All 11 sheets that contain selenium in the table were run with LDA in PySCF, and the columns give band gap and ionisation energy. All calculations start from structures already relaxed with PBE+D3(BJ).

| crystal | form | band gap (eV) | ionisation energy (eV) |
|---|---|---|---|
| Bi2Te2Se | 2 layers | 0.50 | 5.295 |
| PtSe2 | parallel, Se over Pt | 0.64 | 5.330 |
| BiSbTe2Se | 3 layers | 0.30 | 5.098 |
| BiSbTeSe2 | parallel, Se over Sb | 0.60 | 5.505 |
| As2Se3 | 2 layers | 0.67 | 5.133 |
| ZrSeS | parallel, S over Zr | 0.36 | 5.955 |
| HfSe2 | 5 layers | 0.48 | 5.734 |
| Bi2Sb2Te5Se | 3 layers | 0.30 | 5.099 |
| BiSbSe3 | parallel, Se over Se | 0.45 | 5.602 |
| MoSe2 | turned 180°, Se over Mo | 1.08 | 5.137 |
| WSe2 | 5 layers | 0.96 | 4.784 |

ZrSeS has the highest ionisation energy here (5.955 eV), and WSe2 the lowest (4.784 eV). There's no obvious connection between ionisation energy and band gap in these numbers. Take Bi2Sb2Te5Se and MoSe2: almost equal in ionisation energy, at 5.099 eV and 5.137 eV, but clearly apart in band gap, at 0.30 eV and 1.08 eV.